**Calculated density and volume per atom for crystals of space group C2/m**

This table holds calculated density and volume per atom for 17 crystals of space group C2/m. The calculations used PBE and were run in the unnamed code. The mean atomic mass is fixed by the formula of each crystal, so it is not an output of the calculations. With PBE, volumes usually come out slightly larger than measured ones, which makes the densities slightly too low.

```
crystal   density (g/cm³)  volume per atom (Å³)  mean atomic mass (u)
Ba2Tl3C               7.5                  33.0                 150.0
Y                     4.5                  32.9                  88.9
Ag4BrCl3              5.6                  22.8                  77.2
NaP2                  2.2                  21.1                  28.3
Zr4Si3                5.2                  20.6                  64.2
Li                    0.6                  20.2                   6.9
Ag                   10.1                  17.8                 107.9
YZnC2N2               3.4                  16.9                  34.4
GeSn2N2               6.8                  16.6                  67.6
Si6Ge                 3.5                  16.4                  34.4
ZrO2                  4.5                  15.1                  41.1
WF3                   7.1                  14.2                  60.2
Hf2B2O               10.4                  12.6                  78.9
FeO                   5.5                  10.9                  35.9
MgAlC2N2              2.7                  10.4                  17.2
SiB2                  2.8                   9.9                  16.6
SiGe3O8               5.6                   9.3                  31.2
```

Of the crystals in the table, Hf2B2O has the highest density, at 10.4 g/cm³, and Li has the lowest density, at 0.6 g/cm³. The density and the mean atomic mass tend to move together in this set: crystals with a higher density usually have a higher mean atomic mass. An exception to this is WF3. Its density (7.1 g/cm³) is higher than that of Y (4.5 g/cm³), yet its mean atomic mass (60.2 u) is lower than the 88.9 u of Y. Although the atoms of Y are heavier, it is less dense than WF3. The reason is the volume per atom: 32.9 Å³ for Y against 14.2 Å³ for WF3.